### Calculated mean nearest-neighbour distance, density and formation energy of crystals of space group P4/mmm

We report the mean nearest-neighbour distance, density and formation energy of 14 crystals of space group P4/mmm, calculated at the LDA level with VASP 6.6.1. We list the mean atomic mass for reference. It follows from the formula.

```
crystal    mean nearest-neighbour distance (Å)  density (g/cm³)  mean atomic mass (u)  formation energy (eV/atom)
ZnPt5Si                                 2.5147             17.2                 152.7                     -0.4749
RhW                                     2.7080             16.8                 143.4                     -0.1897
NiAgIr2                                 2.6383             16.9                 137.8                      0.4047
CuW                                     2.5939             15.4                 123.7                      0.3482
Nb5Co4W                                 2.6254             10.5                  88.4                     -0.0607
HfZn2Al                                 2.7898              9.1                  84.1                     -0.3604
SrTaSeO2                                2.2945              7.6                  75.9                     -2.3798
Ga2CoRu                                 2.4893             10.2                  74.9                     -0.3537
ScTaPb2O6                               2.1232              9.4                  73.6                     -2.6801
InPb2PO6                                2.0096              9.0                  65.6                     -1.6143
Cs2TaNbO6                               2.2030              7.8                  63.6                     -2.7799
SrNbSO2                                 2.2559              5.2                  48.9                     -2.6022
TiInN2                                  2.1879              7.3                  47.7                     -0.7718
Sc2MnAlO6                               1.9425              4.8                  26.8                     -2.8674
```

The mean nearest-neighbour distance and the mean atomic mass broadly rise together: where the mean nearest-neighbour distance is larger, the mean atomic mass is mostly higher. For HfZn2Al and ZnPt5Si the pattern is reversed: HfZn2Al leads in mean nearest-neighbour distance (2.7898 Å against 2.5147 Å), yet its mean atomic mass is lower (84.1 u against 152.7 u).